Point defects in crystals that contain sodium: change in volume per atom, maximum gap near the Fermi level, distance to the site's neighbours and maximum atomic spin moment

Here are change in volume per atom, maximum gap near the Fermi level, distance to the site's neighbours and maximum atomic spin moment for 17 point defects in crystals that contain sodium. None of these are measured. They were calculated with PBEsol in VASP.

```
crystal     crystal structure                                              defect  change in volume (%)  max. gap near the Fermi level (eV)  mean distance to neighbours (Å)  max. spin moment of an atom (μB)
Na2TaNbO6                  R3                          Hf-doped, cell of 40 atoms                   0.8                                4.19                             2.07                               0.1
NaGaSi2O6                C2/c                          Zn-doped, cell of 40 atoms                   0.9                                4.26                             2.06                               0.1
NaLiTaNbO6                 R3                          Cd-doped, cell of 40 atoms                   2.4                                3.87                             2.32                               0.1
Na2GeO3                Cmc2_1                          Sb-doped, cell of 36 atoms                   2.5                                1.75                             1.99                               0.2
Na3AsSe3                  R3c                          Ge-doped, cell of 28 atoms                   0.4                                0.93                             2.40                               0.2
NaLiCrO4                 Cmcm                          Ta-doped, cell of 28 atoms                   3.1                                2.45                             1.86                               0.2
NaScO2                   R-3m                          Pb-doped, cell of 28 atoms                   3.6                                2.14                             2.33                               0.2
Na2CO3                   C2/m                                             12.5% B                   0.5                                3.85                             1.37                               0.2
NaS                      Cmcm   25% Ca, +1.5% biaxial strain in the (11-20) plane                  −3.0                                0.55                             2.89                               0.3
NaLiNb2O6                  R3                                             8.33% F                   0.9                                2.96                             2.16                               0.4
NaAgF2                     Pm                                             8.33% O                  −0.5                                0.25                             2.29                               0.4
NaI                 rock salt                                              25% Te                  −0.7                                2.90                             3.19                               0.4
Na2Cd3S4                P-43m                          Pt-doped, cell of 36 atoms                  −2.2                                0.44                             2.40                               0.5
K2NaCl3                 P-3m1  16.7% Se, +1.5% biaxial strain in the (0001) plane                   3.8                                2.52                             3.35                               0.6
NaRhO2                   R-3m                                              25% Ni                  −2.1                                0.32                             2.02                               0.9
NaCoF4                   Cmmm                                             12.5% O                  −1.2                                0.39                             1.62                               3.1
Na3AuS2                  R-3c                          Mn-doped, cell of 24 atoms                   0.7                                0.79                             2.19                               3.7
```

Compare maximum gap near the Fermi level and maximum atomic spin moment. In most cases, the crystal with the larger maximum gap near the Fermi level has the smaller maximum atomic spin moment. The tendency does not hold for NaLiNb2O6 with 8.33% F and Sb-doped Na2GeO3. The maximum gap near the Fermi level is 2.96 eV for NaLiNb2O6 with 8.33% F and 1.75 eV for Sb-doped Na2GeO3. The maximum atomic spin moment is 0.4 μB for NaLiNb2O6 with 8.33% F and 0.2 μB for Sb-doped Na2GeO3, so larger for NaLiNb2O6 with 8.33% F. The same happens with NaI with 25% Te and Ge-doped Na3AsSe3. Here NaI with 25% Te has a larger maximum gap near the Fermi level of 2.90 eV, while Ge-doped Na3AsSe3 has 0.93 eV. Still, the maximum atomic spin moment of NaI with 25% Te is larger: 0.4 μB, compared with 0.2 μB for Ge-doped Na3AsSe3. For the 3 crystals that contain niobium, the mean maximum gap near the Fermi level comes to 3.67 eV. For all other crystals, it comes to 1.68 eV.